### Calculated band gap and mean nearest-neighbour distance for crystals that contain selenium

All values in the table come from HISS+SOC calculations in the unnamed code, and they cover the band gap and mean nearest-neighbour distance of 11 crystals that contain selenium.

| crystal | band gap (eV) | mean nearest-neighbour distance (Å) |
|---|---|---|
| GeSn2Te2Se2 (C2/m) | 0.000 | 2.853 |
| Zr3Te2Se (Cmcm) | 0.000 | 2.811 |
| Zr2TeSe (Amm2) | 0.000 | 2.773 |
| Zr6TeSe5 (P-62m) | 0.000 | 2.730 |
| PbSeS (P4/mbm) | 0.252 | 2.503 |
| LiTaSe3 (R3c) | 1.299 | 2.463 |
| Li2TaNbSe6 (R3) | 1.282 | 2.454 |
| LiNbSe3 (R3c) | 1.304 | 2.445 |
| Li2Ga2Se3S (C2) | 3.855 | 2.361 |
| Li2Ga2SeS3 (C2) | 4.491 | 2.322 |
| CuBSe2 (I-42d) | 2.710 | 2.152 |

A mean band gap of 0.000 eV holds for the 4 crystals that contain tellurium, compared with 2.170 eV for the others. On the whole, the mean nearest-neighbour distance falls as the band gap rises in this table. LiTaSe3 doesn't follow this. Its band gap is larger than that of Li2TaNbSe6 (1.299 eV against 1.282 eV), yet its mean nearest-neighbour distance, 2.463 Å, is larger than the 2.454 Å of Li2TaNbSe6.